This memo covers 10 crystals of three elements. Their density, volume per atom and formation energy were calculated with SIESTA using vdW-DF, and the results are tabulated below.

\begin{tabular}{lrrrr}
\hline
crystal & structure & density (g/cm³) & volume per atom (Å³) & formation energy (eV/atom) \\
\hline
Sc4In3N7 & R-3m & 5.84 & 12.6 & -1.1558 \\
LaSO & Cmce & 5.01 & 20.7 & -2.9129 \\
YTaO4 & P2/c & 7.12 & 13.0 & -3.5436 \\
LiLaAg & P-6m2 & 5.39 & 26.1 & -0.1870 \\
LaNiAg & P-6m2 & 7.18 & 23.6 & -0.2513 \\
VWO5 & I4mm & 4.36 & 17.1 & -2.2779 \\
IrWO5 & Amm2 & 7.89 & 13.7 & -1.5409 \\
LiV2O4 & P2/m & 3.81 & 10.8 & -2.5127 \\
Al2AsP & Pmc2\_1 & 2.88 & 23.0 & -0.6980 \\
LaAgAu & P-6m2 & 9.43 & 26.0 & -0.5994 \\
\hline
\end{tabular}

- Of the crystals listed, LiLaAg has the highest formation energy (-0.1870 eV/atom) and YTaO4 the lowest (-3.5436 eV/atom).
- Crystals whose formation energy is higher mostly show a larger volume per atom as well.
- Compare Sc4In3N7 with LaSO: formation energy -1.1558 eV/atom against -2.9129 eV/atom, volume per atom 12.6 Å³ against 20.7 Å³. Here the higher formation energy comes with a smaller volume per atom, contrary to the tendency.
- Splitting the table, the 5 crystals that contain oxygen give a mean formation energy of -2.5576 eV/atom and the others -0.5783 eV/atom.